Calculated energy above the bulk and mean nearest-neighbour distance of single layers

The following table holds the energy above the bulk and mean nearest-neighbour distance of 9 single layers. All values come from calculations with SevenNet-0+D3(BJ) in SevenNet 0.13.0.

| crystal | energy above the bulk (J/m²) | mean nearest-neighbour distance (Å) |
|---|---|---|
| BiI3 | 0.20 | 3.097 |
| YBiTe3 | 0.39 | 3.050 |
| GeSn3Se7S | 0.30 | 2.623 |
| GaIn3TeSe3 | 0.28 | 2.615 |
| Ga5InTe6 | 0.31 | 2.580 |
| ZrHf4S10 | 0.42 | 2.544 |
| Pt2Sn3S10 | 0.38 | 2.469 |
| W2Mo2Se3S5 | 0.53 | 2.435 |
| W2SeS3 | 0.51 | 2.422 |

In most cases a larger mean nearest-neighbour distance comes with a lower energy above the bulk. YBiTe3 departs from this tendency. Its mean nearest-neighbour distance is larger than that of GaIn3TeSe3 (3.050 Å against 2.615 Å), but its energy above the bulk is higher (0.39 J/m² against 0.28 J/m²).

W2Mo2Se3S5 gives the highest energy above the bulk, 0.53 J/m². At the other end, BiI3 gives 0.20 J/m². The mean energy above the bulk is 0.43 J/m² among the 5 crystals that contain sulfur and 0.30 J/m² among the others.